The table below covers 10 point defects in crystals that contain arsenic. For each one it gives the distance to the site's neighbours and change in volume per atom as I computed them with r2SCAN in the unnamed plane-wave code.

```
crystal      crystal structure                                             defect  mean distance to neighbours (Å)  change in volume (%)
GaIn3As4                   R3m                         Te-doped, cell of 32 atoms                           2.8202                 2.454
Ga2In2AsP3                Cmm2                         Te-doped, cell of 32 atoms                           2.7716                 2.410
Ga5Sb4As                   R3m                                           6.25% Te                           2.7492                 0.981
AlGa2InAs4                 R3m                         Zn-doped, cell of 48 atoms                           2.4691                -0.172
Al4SbAs3                 P-42m  3.12% Si, +1.5% biaxial strain in the (001) plane                           2.4920                -0.209
Ga4In3As2P5                 Cm                         Se-doped, cell of 28 atoms                           2.6059                 1.049
Ga7InAs8                    Cm                         Si-doped, cell of 32 atoms                           2.4246                -0.269
In4As2PN                    Cm                          O-doped, cell of 32 atoms                           2.5347                 2.094
CuAsS                     Pnma                         Pb-doped, cell of 48 atoms                           2.7039                 1.241
AlGa2In2As5                R3m                         Cd-doped, cell of 40 atoms                           2.6145                 0.845
```

In general, the change in volume per atom and the distance to the site's neighbours go up together here. Where the change in volume per atom is larger, the distance to the site's neighbours tends to be larger too. I'd point to O-doped In4As2PN and Ga5Sb4As with 6.25% Te as one exception. The change in volume per atom is 2.094 % for O-doped In4As2PN and 0.981 % for Ga5Sb4As with 6.25% Te, while the distance to the site's neighbours is 2.5347 Å for O-doped In4As2PN and 2.7492 Å for Ga5Sb4As with 6.25% Te, so the distance to the site's neighbours of O-doped In4As2PN is smaller despite its larger change in volume per atom. The mean distance to the site's neighbours is 2.5252 Å among the 3 crystals that contain aluminium, against 2.6586 Å among those that don't. I get the largest distance to the site's neighbours for Te-doped GaIn3As4, 2.8202 Å, and the smallest distance to the site's neighbours for Si-doped Ga7InAs8, 2.4246 Å.